Calculations with PBE+U in VASP gave formation energy, net spin moment per atom and band gap on the k-point mesh for 13 crystals that contain oxygen, as tabulated below. A gap below 0.1 eV counts as zero. Mean atomic mass is taken from the formula and is not an output of the calculations.

```
crystal              mean atomic mass (u)  formation energy (eV/atom)  net moment per atom (μB)  gap on the k-point mesh (eV)
Ba3LaNiO6 (R-3c)                    64.14                      -2.721                      0.09                          0.00
CrNi4Ag5O10 (P-1)                   49.31                      -0.896                      0.45                          0.00
CrPtO3 (R-3)                        59.01                      -1.319                      0.00                          0.00
Na3Mn2Ag2O6 (P-31m)                 37.74                      -1.257                      0.00                          0.00
Ba2NiO3F (P4/nmm)                   57.19                      -2.570                      0.14                          0.00
Mn8TlO13 (R-3)                      38.72                      -1.862                      1.41                          0.00
Sr3VFeO7 (I4mm)                     40.14                      -2.733                      0.00                          0.00
VMn3Al2O8 (C2/m)                    28.41                      -2.554                      0.29                          0.34
Na2Fe2C2O7 (P-31c)                  22.59                      -1.671                      0.61                          0.36
K3NaMnO4 (C2/c)                     28.80                      -1.605                      0.00                          0.44
CaMnGe2O7 (Ama2)                    32.02                      -2.110                      0.27                          0.94
VFe2O5 (Cmcm)                       30.33                      -1.955                      0.00                          1.37
KNaMnO2 (Cccm)                      29.80                      -1.691                      0.00                          1.52
```

No clear link between band gap on the k-point mesh and net spin moment per atom appears in these data.

Some of these crystals exist only on paper. Calculations of this kind cannot show whether all of them can be made.